### Table of density, longitudinal speed of sound, lattice parameter c and lattice parameter b for crystals of space group Fmm2

The density, longitudinal speed of sound, lattice parameter c and lattice parameter b in this table rest on calculations with r2SCAN in the unnamed code and cover 12 crystals of space group Fmm2.

```
crystal       density (g/cm³)  longitudinal speed of sound (km/s)    c (Å)   b (Å)
Si9Ge2Sn                 3.14                                 6.7   9.7322  11.798
Si3Sn                    3.41                                 6.1  10.1840   9.647
Al2Ga2AsP3               3.57                                 6.6  11.0247   7.805
Al2Ga2As3P               4.20                                 5.8  11.2311   7.952
TiZnCu2Se2S2             4.73                                 4.7  10.8016   7.768
Sc2Ag2TeSe3              4.79                                 3.5  12.1328   8.795
ZnCu2SnSe2S2             5.17                                 4.6  11.1513   7.878
Ga3InSb2As2              5.49                                 4.3  12.0130   8.515
Zn3CdTe2Se2              5.54                                 3.9  11.9458   8.534
ZnCd3Te2Se2              5.60                                 3.5  12.3983   8.867
In2Ag2TeSe3              5.71                                 3.4  12.7538   8.677
ZnCu2PbSe2S2             5.80                                 4.0  11.1756   7.991
```

Of all entries, Si9Ge2Sn has the highest longitudinal speed of sound (6.7 km/s) and In2Ag2TeSe3 the lowest longitudinal speed of sound (3.4 km/s). Crystals with a larger lattice parameter c tend to have a lower longitudinal speed of sound, though not in every case. Compared with ZnCu2SnSe2S2, Al2Ga2As3P has a larger lattice parameter c (11.2311 Å against 11.1513 Å) and still a longitudinal speed of sound that is higher (5.8 km/s against 4.6 km/s). The mean longitudinal speed of sound is 3.9 km/s for the 7 crystals that contain selenium and 5.9 km/s for all other entries. The lattice parameter c hardly differs between Al2Ga2As3P and ZnCu2PbSe2S2, at 11.2311 Å and 11.1756 Å, while the longitudinal speed of sound differs clearly, at 5.8 km/s and 4.0 km/s.